We computed minimum direct gaps with HSEsol in VASP for 14 crystals that contain oxygen, and the table gives the results. Before these calculations, the crystal structures were relaxed with a different method, rev-vdW-DF2. The mean atomic mass simply comes from the formula and is not an output of the calculations.

```
crystal           mean atomic mass (u)  minimum direct gap (eV)
CdSnO2 (P4/nmm)                   65.8                      1.8
MgSn3O4 (I4mm)                    55.6                      2.3
GePbO2 (Cm)                       78.0                      2.4
NbPb2BiO6 (Pmm2)                  81.2                      2.5
TiGeO3 (R-3)                      33.7                      2.5
GeSnO2 (Pmn2_1)                   55.8                      2.8
GeSnO2 (Cm)                       55.8                      3.0
MgPb3O4 (I4mm)                    88.7                      3.1
PbO (P4/nmm)                     111.6                      3.2
ScNbPb2O6 (Pmm2)                  64.8                      3.5
WMo3O12 (Pm)                      41.5                      3.5
SnPbO3 (P4mm)                     74.8                      3.5
PbTiO3 (P4mm)                     60.6                      3.5
MoO3 (P2_1/m)                     36.0                      4.0
```

At one end of the minimum direct gap range we find MoO3 with 4.0 eV, and at the other end CdSnO2 with 1.8 eV. There is no obvious pattern linking the minimum direct gap to the mean atomic mass in these results.